### Calculated band gaps of crystals that contain selenium

For 10 crystals that contain selenium, the table gives the band gaps as calculated with Hartree-Fock in VASP. Structural relaxation had been carried out separately, with HSE06+D3. No calculation is needed for the mean atomic mass, which follows from the formula.

```json
[
  {"crystal": "SeC", "structure": "Pnma", "band gap (eV)": 10.9, "mean atomic mass (u)": 45},
  {"crystal": "Bi4TeSe3S2", "structure": "Cm", "band gap (eV)": 5.4, "mean atomic mass (u)": 126},
  {"crystal": "InSe", "structure": "P-6m2", "band gap (eV)": 6.9, "mean atomic mass (u)": 97},
  {"crystal": "WMoSe4", "structure": "Amm2", "band gap (eV)": 6.1, "mean atomic mass (u)": 99},
  {"crystal": "HfSe2", "structure": "R-3m", "band gap (eV)": 6.7, "mean atomic mass (u)": 112},
  {"crystal": "Bi4Te3SeS2", "structure": "Cm", "band gap (eV)": 5.2, "mean atomic mass (u)": 136},
  {"crystal": "WMoSe4", "structure": "Pm", "band gap (eV)": 6.2, "mean atomic mass (u)": 99},
  {"crystal": "Bi2TeSeS", "structure": "C2/m", "band gap (eV)": 5.4, "mean atomic mass (u)": 131},
  {"crystal": "Bi2Se2S", "structure": "R-3m", "band gap (eV)": 5.6, "mean atomic mass (u)": 122},
  {"crystal": "Sb2TeSe2", "structure": "R3m", "band gap (eV)": 4.6, "mean atomic mass (u)": 106}
]
```

- The band gap ranges from 4.6 eV for Sb2TeSe2 to 10.9 eV for SeC.
- The band gap and the mean atomic mass tend to move in opposite directions across the table.
- An exception is Bi4TeSe3S2: its band gap is larger than that of Sb2TeSe2 (5.4 eV against 4.6 eV), yet its mean atomic mass is higher (126 u against 106 u).
- Also contrary to the tendency, HfSe2 has a larger band gap than WMoSe4 (Amm2), 6.7 eV compared with 6.1 eV, while its mean atomic mass, at 112 u, is higher than the 99 u found for WMoSe4 (Amm2).
- The mean band gap is 5.2 eV for the 4 crystals that contain tellurium and 7.1 eV for all others.